Calculated defect formation energy and maximum shift of a host atom of carbon interstitials

Here we compare 14 carbon interstitials in terms of their defect formation energy and maximum shift of a host atom. The values were computed with PBEsol, using VASP.

| crystal | crystal structure | defect | defect formation energy (eV) | max. shift of a host atom (Å) |
|---|---|---|---|---|
| ScBC | P6_3/mmc | C interstitial, cell of 25 atoms | 5.78 | 0.679 |
| TiNbCN | R3m | C interstitial, cell of 29 atoms | 4.51 | 0.399 |
| Au | I4/mmm | C interstitial, +1.6% biaxial strain in the (001) plane, cell of 28 atoms | 4.43 | 0.131 |
| CoNi3Si8 | Pmmm | C interstitial, cell of 25 atoms | 3.88 | 0.554 |
| InAg3 | Cu3Au type | C interstitial, cell of 33 atoms | 3.79 | 0.164 |
| RuSi | CsCl type | C interstitial, cell of 33 atoms | 3.78 | 0.332 |
| TaNbIn2N4 | P-6m2 | C interstitial, cell of 33 atoms | 3.73 | 0.704 |
| Al2Ni | I4/mmm | C interstitial, cell of 28 atoms | 3.43 | 0.234 |
| RuO2 | P4_2/mnm | C interstitial, cell of 25 atoms | 3.37 | 1.275 |
| MgAg | R-3m | C interstitial, cell of 33 atoms | 2.51 | 0.156 |
| Li | bcc | C interstitial, cell of 55 atoms | 1.74 | 0.796 |
| VAlC2 | P6_3mc | C interstitial, cell of 33 atoms | 1.32 | 0.861 |
| Pd | fcc | C interstitial, cell of 28 atoms | 0.48 | 0.053 |
| MnNi3 | Cu3Au type | C interstitial, cell of 33 atoms | 0.28 | 0.083 |

Knowing the maximum shift of a host atom of a crystal here tells us little about its defect formation energy, since the two do not appear to be related in any clear way. In this set, no crystal exceeds the C interstitial in ScBC in defect formation energy (5.78 eV), and none falls below the C interstitial in MnNi3 (0.28 eV). The energies listed are for neutral defects, where atoms are exchanged with the pure elements.